Formation energy, band gap and lattice parameter a of crystals of space group I-42m that contain oxygen

For 10 crystals of space group I-42m that contain oxygen, the formation energy, band gap and lattice parameter a were calculated with r2SCAN+rVV10 in the unnamed plane-wave code and collected in the table below. No calculation was needed for the mean atomic mass, which followed from the formula.

| crystal | formation energy (eV/atom) | mean atomic mass (u) | band gap (eV) | a (Å) |
|---|---|---|---|---|
| KPb2BiO6 | -1.18 | 76 | 1.23 | 5.818 |
| KHf2BiO6 | -2.90 | 70 | 2.83 | 5.673 |
| SrSn2PbO6 | -2.11 | 63 | 2.27 | 5.672 |
| SrLaNb2O6 | -3.12 | 51 | 0.00 | 5.654 |
| SrCaSn2O6 | -2.54 | 46 | 2.89 | 5.592 |
| KLaTi2O6 | -3.38 | 37 | 2.35 | 5.480 |
| LaGa2BiO6 | -2.35 | 58 | 2.90 | 5.426 |
| LaLuGa2O6 | -2.96 | 55 | 4.32 | 5.365 |
| KGe2BiO6 | -1.67 | 49 | 1.76 | 5.301 |
| Zr2TiSnO8 | -3.15 | 40 | 2.69 | 5.023 |

Where the mean atomic mass was higher, the lattice parameter a was mostly larger too. An example that did not follow was LaLuGa2O6 against SrCaSn2O6. The mean atomic mass was 55 u for LaLuGa2O6 and 46 u for SrCaSn2O6, yet the lattice parameter a of LaLuGa2O6 (5.365 Å) was smaller than that of SrCaSn2O6 (5.592 Å). The lattice parameter a was largest for KPb2BiO6 and smallest for Zr2TiSnO8, with values of 5.818 Å and 5.023 Å. The 3 crystals that contain strontium averaged 5.639 Å in lattice parameter a, while all other crystals averaged 5.441 Å.